### Films that contain aluminium: minimum direct gap and electron affinity

The table lists minimum direct gap and electron affinity for 8 films that contain aluminium. We compute every value with rSCAN, running VASP. We don't relax the structures in these runs. That step uses PBEsol, a different method, and happens first.

| crystal | crystal structure | film | minimum direct gap (eV) | electron affinity (eV) |
|---|---|---|---|---|
| AlInP2(11-20) | P3m1 | 8.0 Å | 2.18 | 3.84 |
| Al2O3(0001) | R-3c | 8.7 Å | 5.61 | 1.43 |
| Al2AsP(11-20) | R3m | 7.9 Å | 1.86 | 4.36 |
| Al2PN(11-20) | R3m | 10.3 Å | 1.17 | 4.00 |
| AlN(110) | – | 11 Å, Al at the surface | 3.29 | 2.82 |
| GaAlN2(110) | P4/mmm | 8.3 Å | 2.22 | 3.12 |
| Sc2Al5N7(110) | – | 11 Å, Sc at the surface | 1.97 | 1.79 |
| AlGaSbAs(11-20) | R3m | 8.4 Å | 1.28 | 4.12 |

Of all these crystals, Al2O3(0001) shows the smallest electron affinity at 1.43 eV, while Al2AsP(11-20) reaches 4.36 eV, the largest electron affinity here. The table shows a clear tendency. Crystals whose electron affinity is larger mostly have a minimum direct gap that is smaller. One exception shows up with Al2AsP(11-20) and Al2PN(11-20): Al2AsP(11-20) has the larger electron affinity (4.36 eV against 4.00 eV), and still its minimum direct gap is larger, 1.86 eV against 1.17 eV. Group the 3 crystals that contain phosphorus together, and their mean electron affinity comes to 4.07 eV. The rest come to 2.66 eV.